### Calculated change in volume per atom and distance to the site's neighbours for nickel-doped crystals that contain selenium

For 6 nickel-doped crystals that contain selenium, change in volume per atom and distance to the site's neighbours were calculated with rVV10, using the unnamed code. The results are collected below.

| crystal | crystal structure | defect | change in volume (%) | mean distance to neighbours (Å) |
|---|---|---|---|---|
| GaSe | P6_3/mmc | Ni-doped, cell of 32 atoms | −1.2 | 2.352 |
| HgSe | P3_221 | Ni-doped, cell of 24 atoms | −4.0 | 2.388 |
| InSe | R3m | Ni-doped, cell of 28 atoms | −2.1 | 2.416 |
| MoSe2 | P6_3/mmc | Ni-doped, cell of 24 atoms | 0.3 | 2.511 |
| HfSe2 | CdI2 type | Ni-doped, cell of 54 atoms | −1.1 | 2.532 |
| TaMnTe2Se2 | P-6m2 | Ni-doped, cell of 24 atoms | −0.7 | 2.654 |

Ni-doped MoSe2 has the largest change in volume per atom in the table (0.3 %), and Ni-doped HgSe has the smallest change in volume per atom (−4.0 %). Distance to the site's neighbours and change in volume per atom mostly change together, with larger distances to the site's neighbours going along with larger changes in volume per atom. Ni-doped HgSe and Ni-doped GaSe go against this. Ni-doped HgSe has the larger distance to the site's neighbours (2.388 Å against 2.352 Å), yet its change in volume per atom, −4.0 %, is smaller than that of Ni-doped GaSe, −1.2 %.